### Films with (10-10) faces: surface energy and mean nearest-neighbour distance

Below, surface energy and mean nearest-neighbour distance for 19 films with (10-10) faces. All of it was calculated in the unnamed code at the r2SCAN+rVV10 level.

| crystal | crystal structure | film | surface energy (J/m²) | mean nearest-neighbour distance (Å) |
|---|---|---|---|---|
| Ca3Ag3SbAs2(10-10) | P-62m | 18.7 Å | 1.137 | 2.8119 |
| Ba4CdHgSn2(10-10) | R-3m | 8.7 Å | 0.694 | 3.4719 |
| NbN(10-10) | NiAs type | 7.8 Å | 2.751 | 2.1535 |
| CoRe3(10-10) | P6_3/mmc | 9.2 Å | 3.848 | 2.5882 |
| AlP(10-10) | wurtzite | 16.7 Å | 1.040 | 2.3362 |
| SiGe2Pb3C6(10-10) | P31m | 10.4 Å | 1.394 | 1.9819 |
| RbFeCl3(10-10) | P6_3/mmc | 12.2 Å | 0.190 | 2.6314 |
| CoS(10-10) | NiAs type | 11.4 Å | 0.972 | 2.2456 |
| AlInCu2O4(10-10) | P-3m1 | 5.4 Å | 0.930 | 1.8652 |
| AlInO3(10-10) | P6_3/mmc | 11.3 Å | 1.382 | 1.9051 |
| CdS(10-10) | wurtzite | 10.7 Å | 0.529 | 2.4786 |
| Y(10-10) | hcp | 18.7 Å | 1.141 | 3.5068 |
| K2Ge2Pb2O7(10-10) | P-3 | 10.0 Å | 0.787 | 1.9539 |
| Nb2Al3Cu(10-10) | P6_3/mmc | 8.8 Å | 2.472 | 2.5896 |
| MgSc2N(10-10) | P6_3/mmc | 11.1 Å | 1.612 | 2.3993 |
| In6SbAs2P3(10-10) | P31m | 6.4 Å | 0.687 | 2.5653 |
| Ni2Cu7(10-10) | P-31m | 11.2 Å | 2.443 | 2.4393 |
| AlNi(10-10) | R-3m | 5.5 Å | 2.052 | 2.3883 |
| Cu3Ge(10-10) | P6_3/mmc | 13.6 Å | 1.380 | 2.5266 |

The largest mean nearest-neighbour distance belongs to Y(10-10), at 3.5068 Å, and the smallest mean nearest-neighbour distance to AlInCu2O4(10-10), at 1.8652 Å. There is no clear pattern between surface energy and mean nearest-neighbour distance across these crystals. Ca3Ag3SbAs2(10-10) and Y(10-10) have nearly the same surface energy, 1.137 J/m² and 1.141 J/m², but clearly different mean nearest-neighbour distances, 2.8119 Å and 3.5068 Å.